### Calculated volume per atom and density of crystals of the CsCl type

We calculate the volume per atom and density of 9 crystals of the CsCl type. We use r2SCAN and run the calculations in VASP. The table below shows the results. The column of mean atomic mass needs no calculation. The formula determines it.

\begin{tabular}{lrrr}
\hline
crystal & volume per atom (Å³) & mean atomic mass (u) & density (g/cm³) \\
\hline
CrW & 13.64 & 118 & 14.35 \\
InW & 17.91 & 149 & 13.85 \\
HfRu & 16.79 & 140 & 13.82 \\
TaAg & 17.62 & 144 & 13.61 \\
ScIr & 16.67 & 119 & 11.82 \\
ZrRu & 17.33 & 96 & 9.21 \\
TiRu & 14.46 & 74 & 8.55 \\
ZnO & 9.32 & 41 & 7.25 \\
SrO & 15.05 & 52 & 5.72 \\
\hline
\end{tabular}

Crystals with a larger volume per atom mostly have a higher mean atomic mass as well. ScIr has a volume per atom of 16.67 Å³ and a mean atomic mass of 119 u. ZrRu has a larger volume per atom, 17.33 Å³. Its mean atomic mass, 96 u, is nonetheless lower. This pair goes against the trend.

Compare TaAg with ZrRu. The volume per atom is almost equal (17.62 Å³ and 17.33 Å³). The mean atomic mass is not (144 u and 96 u). Go down the group in the series TiRu 14.46 Å³, ZrRu 17.33 Å³, HfRu 16.79 Å³. The volume per atom goes up and down.